### Comparing sulfur vacancies in crystals that contain sulfur by defect formation energy and maximum shift of a host atom

For 13 sulfur vacancies in crystals that contain sulfur, we calculated the defect formation energy and maximum shift of a host atom with PET-OMat-S, using UPET, and gathered the results in the table.

```
crystal,crystal structure,defect,defect formation energy (eV),max. shift of a host atom (Å)
LiGaS2,Pmn2_1,"S vacancy (next to 3 Ga and 1 Li), cell of 31 atoms",2.8,0.820
Cd4SeS3,P3m1,"S vacancy (site 3 of 3), cell of 31 atoms",2.7,0.689
Zn6SeS5,P3m1,"S vacancy (site 4 of 5), cell of 35 atoms",3.7,0.605
Li6WSiS8,P-42m,"S vacancy (4-fold site), cell of 31 atoms",1.6,0.602
Al2CuS4,–,"S vacancy (next to 3 Cu), sheet, cell of 27 atoms",0.2,0.542
Ga4In2SeS5,–,"S vacancy (site 1 of 5), sheet, cell of 35 atoms",2.9,0.356
Mg2Pb2Se3S,Cm,"S vacancy (next to 2 Mg and 4 Pb), cell of 31 atoms",2.5,0.350
Sb2TeSeS,–,"S vacancy, sheet, cell of 34 atoms",1.0,0.261
GaS,–,"S vacancy, sheet, cell of 35 atoms",2.7,0.252
Rb2MnS2,Ibam,"S vacancy, cell of 29 atoms",3.9,0.232
Co3S4,Fd-3m,"S vacancy, cell of 27 atoms",1.6,0.117
CdS,rock salt,"S vacancy, cell of 31 atoms",2.1,0.100
BaNa2S2,P-3m1,"S vacancy, cell of 29 atoms",4.3,0.088
```

The S vacancy in LiGaS2 has the largest maximum shift of a host atom in the table, at 0.820 Å, and the S vacancy in BaNa2S2 the smallest, at 0.088 Å. Sorting the crystals by defect formation energy does not bring any clear order to their maximum shifts of a host atom. These are neutral defects, and any atom added or removed is exchanged with its pure element.